Table of volume per atom, longitudinal speed of sound, Poisson's ratio and Young's modulus: crystals of four elements

The table below lists the volume per atom, longitudinal speed of sound, Poisson's ratio and Young's modulus of 18 crystals of four elements, all calculated with PET-OMat-S in UPET 0.3.1.

```
crystal       structure  volume per atom (Å³)  longitudinal speed of sound (km/s)  Poisson's ratio  Young's modulus (GPa)
Ti2TaAl2W3           C2                 16.19                                4.91           0.3214                 189.47
Hf3Ti2NbN6         Amm2                 10.94                                6.50           0.2824                 336.41
Al4In4Sb5As3       Pmm2                 30.51                                4.11           0.2737                  63.99
Sn3PbSe2S2       P4/mmm                 27.02                                3.62           0.2897                  60.31
CoNiRhRu             Pc                 12.60                                5.83           0.2934                 272.73
Ca2ZnGe3H2           Pm                 17.82                                4.37           0.2619                  66.09
Sr4Ca4Ge3Sn          Pm                 32.10                                3.92           0.2340                  48.13
Mn2Co2SbAs        P-4m2                 15.15                                5.18           0.3128                 148.58
Al4SbAsP2           I-4                 23.56                                6.10           0.2630                  97.58
Cu2WSnO6            R-3                 11.44                                6.08           0.3055                 206.29
MnNi5PtRu          Immm                 12.18                                5.20           0.3023                 219.64
ZrPt2SnS8          C2/m                 22.28                                3.62           0.2474                  58.54
GaIn4As2P3         Imm2                 26.50                                4.48           0.2685                  78.05
B8Bi3SbAs4        I-4m2                 17.00                                5.48           0.1847                 190.90
BaHfAl4Au4         P4mm                 20.64                                3.34           0.3808                  57.97
YAlIn2N4           C2/m                 12.39                                6.42           0.2691                 222.06
YScInN3            Imm2                 13.13                                6.84           0.2559                 236.18
Li2TaPO6             R3                  9.09                                7.73           0.1943                 317.85
```

A higher Young's modulus usually goes with a smaller volume per atom in this table. The trend does not hold for Al4In4Sb5As3 and BaHfAl4Au4. Although the Young's modulus of Al4In4Sb5As3 is higher (63.99 GPa compared with 57.97 GPa), its volume per atom of 30.51 Å³ is larger than the 20.64 Å³ of BaHfAl4Au4. The volume per atom is largest for Sr4Ca4Ge3Sn and smallest for Li2TaPO6, with values of 32.10 Å³ and 9.09 Å³ respectively. A mean volume per atom of 12.15 Å³ is found for the 3 crystals that contain nitrogen, against 19.61 Å³ for all other entries.